## Computed minimum direct gaps for crystals of space group I-4

In GPAW, with TASK, the minimum direct gaps were calculated for 6 crystals of space group I-4, and the table reports the results. The crystal structures had been relaxed with HSE06 before these calculations. From the formula alone follows the mean atomic mass, which is therefore not a calculated quantity.

| crystal | minimum direct gap (eV) | mean atomic mass (u) |
|---|---|---|
| MgCuAgSiS4 | 2.914 | 44.01 |
| ZnCuAgSiS4 | 2.309 | 49.14 |
| ZnAg2SiS4 | 3.232 | 54.68 |
| CuAgHgSiS4 | 1.085 | 66.04 |
| CdCuAgSiTe4 | 1.126 | 102.79 |
| CuAgHgSiTe4 | 0.550 | 113.81 |

At 3.232 eV, the minimum direct gap of ZnAg2SiS4 is the largest in the set. That of CuAgHgSiTe4, 0.550 eV, is the smallest. Taken over the whole table, a lower mean atomic mass is mostly found together with a larger minimum direct gap. With a minimum direct gap of 3.232 eV, ZnAg2SiS4 exceeds MgCuAgSiS4 (2.914 eV) in this respect, yet the mean atomic mass of ZnAg2SiS4, 54.68 u, is higher than that of MgCuAgSiS4, 44.01 u.